For 15 manganese-doped crystals, the maximum atomic spin moment and gap between filled and empty levels given below were calculated with HSE06, using VASP. Structural relaxation preceded these calculations and was performed with r2SCAN.

```
crystal    crystal structure                      defect  max. spin moment of an atom (μB)  gap between filled and empty levels (eV)
SiC              zinc blende  Mn-doped, cell of 32 atoms                              3.35                                      0.00
BiFeO3                   R3c  Mn-doped, cell of 30 atoms                              4.14                                      0.00
Cu2AgPS4               I-42m  Mn-doped, cell of 32 atoms                              3.95                                      0.55
KFeSe2                  C2/c  Mn-doped, cell of 32 atoms                              3.85                                      0.57
TiVO3                    R3c  Mn-doped, cell of 40 atoms                              4.48                                      0.99
Mg5Te3Se2               R-3m  Mn-doped, cell of 30 atoms                              4.49                                      1.10
ZnO              zinc blende  Mn-doped, cell of 54 atoms                              4.49                                      1.70
Ta2O5                   C2/c  Mn-doped, cell of 28 atoms                              2.58                                      1.86
MgZn3O4                 P3m1  Mn-doped, cell of 32 atoms                              4.50                                      1.94
ZnSe                wurtzite  Mn-doped, cell of 36 atoms                              4.47                                      2.38
SnO2                P4_2/mnm  Mn-doped, cell of 24 atoms                              3.02                                      2.46
MgZnO2                    Cm  Mn-doped, cell of 36 atoms                              4.50                                      2.55
SrTiO3      cubic perovskite  Mn-doped, cell of 40 atoms                              2.88                                      2.70
Al2O3                   R-3c  Mn-doped, cell of 40 atoms                              3.73                                      2.86
ZnS                   P6_3mc  Mn-doped, cell of 36 atoms                              4.44                                      3.15
```

Averaged over the 5 crystals that contain zinc, the gap between filled and empty levels is 2.34 eV. Over the other crystals it is 1.31 eV. In this table the gap between filled and empty levels and the maximum atomic spin moment show no clear relation.